## A table of minimum direct gap and electron affinity for films with (010) faces

For each of 9 films with (010) faces, the table shows the minimum direct gap and electron affinity. These are calculated values (PBE, VASP).

```
crystal	crystal structure	film	minimum direct gap (eV)	electron affinity (eV)
TaAlO4(010)	Pbcn	17.1 Å	3.3	3.72
AlGa2P3(010)	Imm2	11.7 Å	1.8	4.32
GeSnS2(010)	Cm	7.9 Å	1.2	3.71
Al4AsP3(010)	Cm	9.8 Å	1.2	4.62
LaInCu2O4(010)	C2/m	5.5 Å	1.0	2.97
Ge5Te3SeS(010)	Cm	4.1 Å	1.0	3.97
Al4GaAsP4(010)	Cm	5.9 Å	0.6	5.07
Si2Sn(010)	Imm2	18.6 Å, H-capped	0.5	3.95
Ga4InSb2As3(010)	Imm2	8.5 Å	0.4	4.15
```

The largest minimum direct gap belongs to TaAlO4(010) (3.3 eV), the smallest minimum direct gap to Ga4InSb2As3(010) (0.4 eV). Sorting by electron affinity leaves the minimum direct gap scattered without a visible pattern. TaAlO4(010) and GeSnS2(010) have nearly the same electron affinity (3.72 eV and 3.71 eV) but clearly different minimum direct gap (3.3 eV and 1.2 eV).